For each of 9 point defects in crystals that contain germanium, the table shows the maximum shift of a host atom and defect formation energy. These are calculated values (MACE-MPA-0, MACE).

| crystal | crystal structure | defect | max. shift of a host atom (Å) | defect formation energy (eV) |
|---|---|---|---|---|
| Si3GeO8 | Cmmm | Li interstitial, cell of 25 atoms | 0.12 | 0.64 |
| Zn4SiGeO8 | I-4 | Zn interstitial, cell of 29 atoms | 2.32 | 3.27 |
| SiGe | Imm2 | Li interstitial, −1.2% biaxial strain in the (110) plane, cell of 33 atoms | 0.09 | 0.00 |
| Si2GeC | P1 | C-on-Si antisite (site 4 of 6), cell of 36 atoms | 0.38 | 2.47 |
| SrAg2Ge2 | I4/mmm | Ag-on-Sr antisite, cell of 25 atoms | 0.11 | 3.19 |
| Ge2SnN4 | Imma | N vacancy (next to 3 Ge and 1 Sn), cell of 27 atoms | 0.23 | 1.32 |
| SiGe15 | Pm | Ge vacancy (site 1 of 15), cell of 31 atoms | 0.36 | 1.94 |
| Hf4Si2GeSnO16 | P-4m2 | Si-on-Hf antisite (site 3 of 3), cell of 24 atoms | 0.28 | 6.04 |
| Si8Ge3Sn | P3m1 | Ge-on-Si antisite (site 3 of 8), cell of 36 atoms | 0.04 | 0.01 |

On the whole, the defect formation energy and the maximum shift of a host atom rise together, though not in every case. The Ag-on-Sr antisite in SrAg2Ge2 and the N vacancy in Ge2SnN4 run the other way. The defect formation energy of the Ag-on-Sr antisite in SrAg2Ge2, at 3.19 eV, is higher than the 1.32 eV of the N vacancy in Ge2SnN4, yet the maximum shift of a host atom of the Ag-on-Sr antisite in SrAg2Ge2 is smaller, at 0.11 Å against 0.23 Å. The defects are neutral. Their energies are for atoms exchanged with the pure elements.